# Calculated density of states near the Fermi level, maximum shift of a host atom and outward shift of the neighbours of point defects in crystals that contain mercury

Calculated density of states near the Fermi level, maximum shift of a host atom and outward shift of the neighbours are given for 7 point defects in crystals that contain mercury, using PBE as implemented in the unnamed code.

```
crystal       crystal structure                                      defect  DOS within 0.4 eV of the Fermi level (states/eV per atom)  max. shift of a host atom (Å)  mean outward shift of neighbours (Å)
Hg2AsI                      R3m          Hg-on-I antisite, cell of 28 atoms                                                       0.21                           0.25                                   0.2
Sr3Hg2                   P4/mbm  Sr vacancy (4-fold site), cell of 29 atoms                                                       0.84                           0.22                                   0.2
FeHgPt2                  P4/mmm                Pt vacancy, cell of 31 atoms                                                       0.64                           0.13                                   0.0
GaHg2PtPb2                 R-3m                Pt vacancy, cell of 23 atoms                                                       0.42                           0.38                                  -0.1
MnHg                  CsCl type                Hg vacancy, cell of 31 atoms                                                       0.64                           0.09                                  -0.1
Ba2Hg3Pd7O14               C2/m   O vacancy (site 5 of 5), cell of 25 atoms                                                       0.26                           0.42                                  -0.3
Ti2HgC2                    P4mm          C-on-Hg antisite, cell of 40 atoms                                                       0.36                           0.39                                  -0.4
```

Crystals with a larger maximum shift of a host atom tend to have a lower density of states near the Fermi level. An exception is the C-on-Hg antisite in Ti2HgC2, whose maximum shift of a host atom of 0.39 Å exceeds that of the Hg-on-I antisite in Hg2AsI (0.25 Å), yet whose density of states near the Fermi level (0.36 states/eV per atom) is higher than that of the Hg-on-I antisite in Hg2AsI (0.21 states/eV per atom). With 0.84 states/eV per atom, the density of states near the Fermi level of the Sr vacancy in Sr3Hg2 is the highest in the set. At the other end, the Hg-on-I antisite in Hg2AsI has 0.21 states/eV per atom.